Using VASP 6.6.1 with PBE, the mean nearest-neighbour distance, work function and band gap were calculated for 14 films that contain scandium, and the results are collected in the table below.

| crystal | crystal structure | film | mean nearest-neighbour distance (Å) | work function (eV) | band gap (eV) |
|---|---|---|---|---|---|
| GdScSb2(001) | – | 12 Å, Gd at the surface | 2.955 | 4.063 | 0.0 |
| LuScBiSb(11-20) | R3m | 8.6 Å | 2.933 | 4.038 | 0.0 |
| ScSb(001) | rock salt | 8.8 Å | 2.893 | 4.148 | 0.0 |
| LiSc2Pt(110) | Heusler | 7.0 Å | 2.789 | 3.557 | 0.0 |
| ScZn3(0001) | P6_3/mmc | 6.6 Å | 2.765 | 3.914 | 0.0 |
| ScZrRu2(110) | – | 9 Å, Zr at the surface | 2.730 | 4.167 | 0.0 |
| ScCu(110) | CsCl type | 13.8 Å | 2.720 | 3.546 | 0.0 |
| LuScP2(110) | P4/mmm | 8.2 Å | 2.669 | 3.990 | 0.0 |
| Sc2Pt3Si2(010) | Pbam | 8.7 Å | 2.553 | 3.744 | 0.0 |
| Sc5InN6(100) | C2/m | 4.8 Å | 2.218 | 3.482 | 0.0 |
| ScN(001) | rock salt | 13.6 Å | 2.216 | 3.561 | 0.0 |
| Sc2AlN3(001) | Immm | 4.6 Å | 2.096 | 3.235 | 0.0 |
| Sc2TaNbN4(11-20) | P-6m2 | 6.2 Å | 2.076 | 3.336 | 0.0 |
| YSc2N3(10-10) | P-3m1 | 5.7 Å | 2.034 | 3.720 | 0.0 |

Of the crystals in the table, GdScSb2(001) has the largest mean nearest-neighbour distance, at 2.955 Å, and YSc2N3(10-10) has the smallest mean nearest-neighbour distance, at 2.034 Å. When the crystals are compared, those with a larger work function usually also show a larger mean nearest-neighbour distance, though there may be exceptions. LuScP2(110) and LiSc2Pt(110) go against this tendency. LuScP2(110) has the larger work function of the two (3.990 eV against 3.557 eV), but its mean nearest-neighbour distance (2.669 Å) is smaller than that of LiSc2Pt(110) (2.789 Å). The same kind of deviation appears for YSc2N3(10-10) and Sc5InN6(100). The work function of YSc2N3(10-10) is larger (3.720 eV against 3.482 eV), while its mean nearest-neighbour distance, 2.034 Å, is smaller than the value of 2.218 Å for Sc5InN6(100). The mean nearest-neighbour distance of LiSc2Pt(110) is 2.789 Å and that of ScN(001) is 2.216 Å, a clear difference, even though their work function is nearly the same (3.557 eV and 3.561 eV).